**Computed longitudinal speed of sound, density, transverse speed of sound and elastic constant C13, crystals that contain oxygen**

Calculated values of longitudinal speed of sound, density, transverse speed of sound and elastic constant C13 follow for 11 crystals that contain oxygen. Method: r2SCAN+D3(BJ)-ATM. Program: unnamed code.

| crystal | structure | longitudinal speed of sound (km/s) | density (g/cm³) | transverse speed of sound (km/s) | C13 (GPa) |
|---|---|---|---|---|---|
| ScAlO3 | R3c | 9.2 | 4.112 | 5.205 | 101 |
| KBa4P3O | I4/mcm | 3.8 | 4.418 | 2.179 | 21 |
| KBa4Sb3O | I4/mcm | 3.3 | 4.960 | 1.960 | 18 |
| ScInO3 | R3c | 7.1 | 5.677 | 3.675 | 124 |
| LaTaSi2O8 | I-4m2 | 7.1 | 5.941 | 3.526 | 133 |
| KBa4Bi3O | I4/mcm | 2.9 | 6.030 | 1.720 | 17 |
| La2YAl3O9 | P-3m1 | 8.1 | 6.234 | 4.836 | 105 |
| LaTaSiGeO8 | I-4m2 | 7.0 | 6.260 | 3.523 | 138 |
| LaTaGe2O8 | I-4m2 | 6.6 | 6.513 | 3.237 | 128 |
| KLaHf2O6 | P4/mmm | 6.4 | 7.612 | 3.615 | 104 |
| LiAuO | I4/mmm | 3.6 | 9.242 | 1.692 | 52 |

As a rule, though with exceptions, a crystal with a higher elastic constant C13 here also has a higher longitudinal speed of sound. One exception: LaTaSiGeO8 has a higher elastic constant C13 than ScAlO3, 138 GPa against 101 GPa, but a lower longitudinal speed of sound, 7.0 km/s against 9.2 km/s.

The same holds for LaTaGe2O8 compared with La2YAl3O9. The elastic constant C13 of LaTaGe2O8, 128 GPa, is higher than the 105 GPa of La2YAl3O9, yet its longitudinal speed of sound, 6.6 km/s, is lower than 8.1 km/s. Taking the 3 crystals that contain barium, the elastic constant C13 averages 19 GPa, against 111 GPa for the remainder.